## Point defects in crystals that contain gallium: defect formation energy and outward shift of the neighbours

What follows is a table of 19 point defects in crystals that contain gallium together with their defect formation energy and outward shift of the neighbours. The values are not measured but calculated, using PBEsol as implemented in GPAW.

\begin{tabular}{lrrrr}
\hline
crystal & crystal structure & defect & defect formation energy (eV) & mean outward shift of neighbours (Å) \\
\hline
Ga3InC3 & P-6m2 & Ga-on-In antisite, cell of 28 atoms & -0.358 & -0.2 \\
Al5Ga2As7 & C2 & Ga-on-Al antisite (site 3 of 3), cell of 28 atoms & 0.255 & 0.0 \\
GaCuTe2 & I-42d & Cu vacancy, cell of 31 atoms & 0.328 & -0.1 \\
AlGaInAs3 & P3m1 & In-on-Al antisite, cell of 24 atoms & 0.467 & 0.1 \\
Al3GaBiSb3 & Pmm2 & Sb-on-Ga antisite, cell of 32 atoms & 1.669 & 0.3 \\
YScTa2Ga4As4 & C222 & As vacancy (14-fold site), cell of 23 atoms & 1.898 & -0.1 \\
AlGa2As3 & Imm2 & As-on-Ga antisite, cell of 30 atoms & 2.010 & 0.1 \\
Ga3AlAs4 & Amm2 & As-on-Ga antisite (site 2 of 2), cell of 32 atoms & 2.030 & 0.1 \\
LiGa2CuS4 & I-42m & Cu-on-Ga antisite, cell of 32 atoms & 2.086 & -0.1 \\
GaAs & wurtzite & Ga-on-As antisite, cell of 36 atoms & 2.516 & 0.0 \\
Ga4In4SbAs7 & Amm2 & As vacancy (site 3 of 5), cell of 31 atoms & 2.600 & -0.2 \\
GaSb & I-4m2 & Sb vacancy, +3\% biaxial strain in the (001) plane, cell of 31 atoms & 2.788 & -0.2 \\
Ga3Sb2As & Imm2 & As vacancy, cell of 29 atoms & 2.821 & -0.3 \\
Hf5Ga3 & P6\_3/mcm & Hf vacancy (15-fold site), cell of 31 atoms & 2.902 & 0.0 \\
AlGaAg2Se4 & I-4 & Ag-on-Al antisite, cell of 32 atoms & 2.915 & 0.1 \\
CsGaTe2 & C2/c & Cs vacancy (10-fold site), cell of 31 atoms & 2.938 & 0.0 \\
YGa3 & Cu3Au type & Ga-on-Y antisite, cell of 32 atoms & 3.962 & -0.1 \\
GaSe & – & Ga-on-Se antisite, sheet, cell of 32 atoms & 4.051 & 0.0 \\
GaS & – & Ga-on-S antisite, sheet, cell of 36 atoms & 4.999 & 0.3 \\
\hline
\end{tabular}

The outward shift of the neighbours and the defect formation energy of these crystals do not appear to be related in any clear way.

The energies of the defects, all of them neutral, are stated for atoms exchanged with the pure elements.